Below are PBEsol values of volume per atom, maximum atomic spin moment and degree of spin polarisation near the Fermi level for 10 crystals of space group P4/mmm that contain oxygen, all calculated with VASP.

```
crystal    volume per atom (Å³)  max. spin moment of an atom (μB)  degree of spin polarisation (%)
Mg2MnFeO6                   9.9                               2.6                              0.8
AlRuBi2O6                  11.4                               0.5                              4.2
La2MnAlO6                  11.0                               3.0                             44.6
SrCoCO2                    11.4                               0.7                             45.1
La2VNiO6                   11.2                               0.9                             50.4
Sr2VCoO6                   10.9                               1.6                             57.9
Sr2VBiO6                   13.9                               0.8                             68.8
Sr2ZrVO6                   12.7                               0.8                             82.2
Ce2AlBiO6                  13.5                               1.1                             96.0
Sr2ZrCrO6                  12.6                               1.8                            100.0
```

- The largest volume per atom in the table belongs to Sr2VBiO6 (13.9 Å³), the smallest volume per atom to Mg2MnFeO6 (9.9 Å³).
- Crystals with a higher degree of spin polarisation near the Fermi level tend to have a larger volume per atom as well.
- The trend does not hold for Sr2VCoO6 and AlRuBi2O6, among others: Sr2VCoO6 has the higher degree of spin polarisation near the Fermi level of the two (57.9 % against 4.2 %) but a smaller volume per atom (10.9 Å³ against 11.4 Å³).
- Sr2ZrCrO6 and Sr2VBiO6 likewise deviate from the trend. With 100.0 %, the degree of spin polarisation near the Fermi level of Sr2ZrCrO6 is higher than the 68.8 % of Sr2VBiO6, but the volume per atom of Sr2ZrCrO6 is smaller: 12.6 Å³ against 13.9 Å³.
- The mean volume per atom is 12.9 Å³ among the 3 crystals that contain bismuth and 11.4 Å³ among the rest.

The calculations say nothing about whether every one of these crystals can be made. Some are purely hypothetical.